Change in volume per atom and distance to the site's neighbours across point defects in crystals that contain indium

We now look at 15 point defects in crystals that contain indium. Their change in volume per atom and distance to the site's neighbours, as given below, come from HSE06 calculations carried out in the unnamed code.

```
crystal,crystal structure,defect,change in volume (%),mean distance to neighbours (Å)
InPd3,I4/mmm,"Sn-doped, cell of 32 atoms",-0.064,2.83
In3AgP2Te2,P-4m2,12.5% Ge,0.507,2.60
In8As5N3,I-4m2,"Te-doped, cell of 32 atoms",1.840,2.78
InN,zinc blende,3.7% Zr,0.636,2.08
Ti3In,P6_3/mmc,"Hf-doped, cell of 24 atoms",1.349,2.98
In2Pt,antifluorite,"Al-doped, cell of 24 atoms",1.399,2.87
In2Ag,I4/mcm,12.5% Cd,1.169,3.02
Hf2InN,P6_3/mmc,"Zr-doped, cell of 32 atoms",0.199,2.28
Ca2In8Ag,P4/mmm,"Ge-doped, cell of 44 atoms",-0.626,3.29
In2Si2O7,C2/m,"Ge-doped, cell of 33 atoms",-1.004,2.11
Al6InSb7,R3m,14.3% Si,-3.215,2.54
Zr3InN2,P6_3/mmc,"B-doped, cell of 36 atoms",1.422,2.32
Ti2In5,P4/mbm,25% Zr,2.648,3.08
La2GaIn,P4/mmm,"Zn-doped, cell of 32 atoms",0.149,3.30
In2O3,R-3c,"Si-doped, cell of 30 atoms",12.644,2.12
```

- In this table, the distance to the site's neighbours and the change in volume per atom show no clear relation to each other.
- The mean distance to the site's neighbours is 2.36 Å among the 4 crystals that contain nitrogen and 2.79 Å among the rest.
- The largest distance to the site's neighbours in the table belongs to Zn-doped La2GaIn (3.30 Å). The smallest distance to the site's neighbours belongs to InN with 3.7% Zr (2.08 Å).